The mean nearest-neighbour distance, band gap and formation energy below were calculated for 9 crystals of space group Cc that contain oxygen with r2SCAN, using VASP.

| crystal | mean nearest-neighbour distance (Å) | band gap (eV) | formation energy (eV/atom) |
|---|---|---|---|
| YMg2NbO6 | 1.9610 | 3.9 | -3.155 |
| TiSiO4 | 1.6492 | 4.6 | -3.125 |
| SiO2 | 1.6077 | 6.3 | -3.050 |
| Mg2TiGeO6 | 1.8166 | 4.3 | -2.762 |
| YNbZn2O6 | 1.9579 | 3.5 | -2.600 |
| SiGeSnO6 | 1.7165 | 3.4 | -2.196 |
| Ti2N2O | 1.8900 | 1.7 | -2.128 |
| Na4PbO3 | 2.2172 | 2.4 | -1.445 |
| Na4CuO3 | 2.0782 | 0.9 | -1.275 |

The band gap is mostly smaller where the formation energy is higher. SiO2 and YMg2NbO6 break the pattern. The formation energy of SiO2 is higher (-3.050 eV/atom against -3.155 eV/atom), but its band gap is larger (6.3 eV against 3.9 eV).